### Calculated surface energy and mean nearest-neighbour distance of films with (110) faces that contain tin

Using MACE 0.3.16 with MACE-MPA-0, the surface energy and mean nearest-neighbour distance were calculated for each of 8 films with (110) faces that contain tin, and the table records the results.

| crystal | crystal structure | film | surface energy (J/m²) | mean nearest-neighbour distance (Å) |
|---|---|---|---|---|
| CuSnAs2(110) | I-42d | 6.2 Å | 0.53 | 2.504 |
| VCo2Sn(110) | Heusler | 8.4 Å | 1.41 | 2.432 |
| SrSnP(110) | P4/nmm | 9.2 Å | 0.38 | 2.673 |
| CsKSnCl6(110) | F-43m | 7.4 Å | 0.07 | 2.687 |
| CdSnP2(110) | I-42d | 4.2 Å | 0.49 | 2.525 |
| HfNiSn(110) | half-Heusler | 4.3 Å | 1.58 | 2.539 |
| Si2Sn(110) | I4/mmm | 7.1 Å | 0.49 | 2.647 |
| Ba2Sn3O8(110) | C2/m | 5.7 Å | 0.76 | 2.133 |

The table showed a tendency for the surface energy to be lower in crystals whose mean nearest-neighbour distance was larger. This did not hold for HfNiSn(110) and CuSnAs2(110). Although the mean nearest-neighbour distance was larger for HfNiSn(110) (2.539 Å) than for CuSnAs2(110) (2.504 Å), the surface energy of HfNiSn(110) (1.58 J/m²) was higher than that of CuSnAs2(110) (0.53 J/m²). At one end of the range stood HfNiSn(110), with a surface energy of 1.58 J/m², the highest surface energy in the table. At the other end stood CsKSnCl6(110), with 0.07 J/m².